**Computed density, formation energy, volume per atom and lattice parameter c across crystals of space group Amm2 that contain phosphorus**

Below are the calculated density, formation energy, volume per atom and lattice parameter c of 10 crystals of space group Amm2 that contain phosphorus. All values were obtained with PET-OMAD-S+D3(BJ) in UPET.

```
crystal,density (g/cm³),formation energy (eV/atom),volume per atom (Å³),c (Å)
Al2Ga2AsP3,3.7,-0.4026,20.3,10.92
Al4As3P,3.5,-0.3923,21.6,11.14
Al2B2AsP3,3.2,-0.1683,15.8,10.51
Ga4In4As3P5,5.1,-0.2193,22.9,11.39
In4As3P,5.6,-0.1293,26.7,11.94
Al8Sb6AsP,4.2,-0.1095,26.2,11.86
Al2In2AsP3,4.1,-0.2967,22.7,11.36
Al4AsP3,2.8,-0.4689,20.5,10.94
GaInP2,4.6,-0.2408,22.0,11.21
AlGa3As3P,4.8,-0.3075,21.5,11.11
```

The largest lattice parameter c in the table belongs to In4As3P, at 11.94 Å. The smallest lattice parameter c belongs to Al2B2AsP3, at 10.51 Å. Arranging the table by the volume per atom also arranges it by the lattice parameter c, with no crystal out of place. The 4 crystals that contain indium have a mean lattice parameter c of 11.47 Å, the others one of 11.08 Å.